I ran rVV10 calculations in VASP for 10 sheets that contain oxygen. The table gives their ionisation energy, energy above the bulk, electron affinity and minimum direct gap.

```
crystal             form  ionisation energy (eV)  energy above the bulk (J/m²)  electron affinity (eV)  minimum direct gap (eV)
CaCl2O4         2 layers                   4.898                          0.38                   2.461                     2.45
PdPtTe4O10      2 layers                   4.561                          0.92                   4.101                     0.47
Al2Si4O11       2 layers                   7.083                          0.27                   3.094                     3.99
AuHO2           2 layers                   6.694                          0.45                   5.406                     1.61
PbSeO3          3 layers                   5.993                          1.02                   3.191                     2.84
NbBr2O          2 layers                   5.825                          0.31                   4.997                     0.97
HfW2O8      single layer                   9.014                          0.55                   5.265                     3.83
ZnWO4           3 layers                   7.682                          0.46                   4.564                     3.33
PbO             4 layers                   4.359                          0.45                   2.940                     1.95
SnO             2 layers                   5.312                          0.41                   3.228                     2.44
```

The minimum direct gap ranges from 0.47 eV for PdPtTe4O10 to 3.99 eV for Al2Si4O11. Crystals with a higher ionisation energy mostly have a larger minimum direct gap as well. It is a tendency, not a strict rule. Compare AuHO2 with CaCl2O4. AuHO2 has the higher ionisation energy of the two, 6.694 eV against 4.898 eV. Its minimum direct gap is still smaller, 1.61 eV against 2.45 eV. NbBr2O and PbO also go against the tendency. With 5.825 eV against 4.359 eV, NbBr2O has the higher ionisation energy. Its minimum direct gap of 0.97 eV is still smaller than the 1.95 eV of PbO.